## Mean nearest-neighbour distance and minimum direct gap of films with (110) faces

The table lists the mean nearest-neighbour distance and minimum direct gap of 6 films with (110) faces. All values were calculated with PBE+D3(BJ) in VASP.

| crystal | crystal structure | film | mean nearest-neighbour distance (Å) | minimum direct gap (eV) |
|---|---|---|---|---|
| GaAs(110) | zinc blende | 4.0 Å | 2.421 | 1.732 |
| ZnS(110) | zinc blende | 7.6 Å | 2.283 | 2.482 |
| AlN(110) | rock salt | 5.7 Å | 1.910 | 0.761 |
| AlSb(110) | zinc blende | 19.5 Å | 2.661 | 1.236 |
| LiCl(110) | rock salt | 10.7 Å | 2.411 | 5.149 |
| ZnTe(110) | zinc blende | 10.9 Å | 2.610 | 1.713 |

Sorting by mean nearest-neighbour distance gives no clear order in the minimum direct gap. The mean nearest-neighbour distance is almost equal for GaAs(110) (2.421 Å) and LiCl(110) (2.411 Å). The minimum direct gap is not: 1.732 eV against 5.149 eV. Of all entries, AlSb(110) has the largest mean nearest-neighbour distance: 2.661 Å. At the other end is AlN(110), with 1.910 Å.